Computed net spin moments per atom for crystals of space group Imma

For 10 crystals of space group Imma, the table gives the net spin moments per atom. The calculations used r2SCAN as implemented in VASP 6.6.1. Before these calculations, the structures were relaxed with PBE+U. Mean atomic masses are taken from the formulas, not from the calculations. Some of these crystals exist only on paper. The calculations do not show whether all of them can be made.

```
crystal    mean atomic mass (u)  net moment per atom (μB)
K2MgCrF7                     26                      0.27
KMnCrF6                      29                      0.89
RbMgCoF6                     31                      0.00
TiCo2O4                      33                      0.00
Mn3AgF7                      37                      0.00
NiCu2F4                      37                      0.29
NaNiSbO4                     38                      0.00
CrFeAg2F7                    42                      0.64
CrTl2FeF7                    59                      0.65
MnTl2NiF7                    60                      0.18
```

CrFeAg2F7 and CrTl2FeF7 are close in net spin moment per atom (0.64 μB, 0.65 μB) but not in mean atomic mass (42 u, 59 u). Across the table, the net spin moment per atom does not predict the mean atomic mass in any clear way.